The following table summarises mean nearest-neighbour distance and density of states near the Fermi level for 6 crystals that contain niobium. The values were computed in the unnamed plane-wave code at the HSE12 level. Mean atomic masses were determined from the formulae and are not outputs of the calculations.

\begin{tabular}{lrrrr}
\hline
crystal & structure & mean nearest-neighbour distance (Å) & DOS within 0.2 eV of the Fermi level (states/eV per atom) & mean atomic mass (u) \\
\hline
NbRh3 & Cu3Au type & 2.71 & 0.31 & 100 \\
Nb3Sn & Pm-3n & 2.72 & 1.08 & 99 \\
NbAs & WC type & 2.61 & 0.13 & 84 \\
NbS & NiAs type & 2.50 & 0.47 & 62 \\
NbN & WC type & 2.21 & 0.02 & 53 \\
TiNbAl4 & Amm2 & 2.70 & 0.29 & 41 \\
\hline
\end{tabular}

Values of the density of states near the Fermi level range from 0.02 states/eV per atom for NbN to 1.08 states/eV per atom for Nb3Sn. A larger mean nearest-neighbour distance mostly goes with a higher density of states near the Fermi level.

The tendency does not hold for TiNbAl4 compared with NbS. With mean nearest-neighbour distance values of 2.70 Å and 2.50 Å, their densities of states near the Fermi level are 0.29 states/eV per atom and 0.47 states/eV per atom, so the density of states near the Fermi level of TiNbAl4 is lower. For Nb3Sn (2.72 Å) and TiNbAl4 (2.70 Å), the mean nearest-neighbour distance is nearly the same, whereas the density of states near the Fermi level is 1.08 states/eV per atom for the former and 0.29 states/eV per atom for the latter.